Calculations with LAK in VASP give the mean nearest-neighbour distance and band gap of the 16 crystals that contain beryllium shown in the table.

```
crystal       structure  mean nearest-neighbour distance (Å)  band gap (eV)
Be2C       antifluorite                                1.870          1.823
CaBe2N2          I4/mcm                                1.820          3.160
BeNi          CsCl type                                2.263          0.000
BeO           rock salt                                1.818          9.782
BeSO4               I-4                                1.493          7.786
Be3CdSeS3          Amm2                                2.228          2.430
Be4SeS3           P-43m                                2.143          3.633
SrBe2N2          I4/mcm                                1.869          2.491
BeSeO4              I-4                                1.630          5.132
HfBe2            P6/mmm                                2.364          0.000
BeCd3Se4          P-43m                                2.453          1.780
BeTeO4              I-4                                1.658          3.535
BaBe2N2          I4/mcm                                1.919          1.729
Be2PbP2           P-3m1                                2.417          0.000
BeAl            WC type                                2.555          0.000
Be2SeS            P-4m2                                2.167          3.472
```

The series BeSO4 7.786 eV, BeSeO4 5.132 eV, BeTeO4 3.535 eV, differing by one element down a group, shows a band gap falling at every step. The band gap broadly runs against the mean nearest-neighbour distance: crystals whose mean nearest-neighbour distance is larger mostly have a smaller band gap. Although the mean nearest-neighbour distance of Be3CdSeS3 is larger than that of BaBe2N2 (2.228 Å against 1.919 Å), its band gap is larger (2.430 eV against 1.729 eV). The mean nearest-neighbour distance of CaBe2N2 (1.820 Å) is close to that of BeO (1.818 Å), while the band gap is 3.160 eV and 9.782 eV respectively.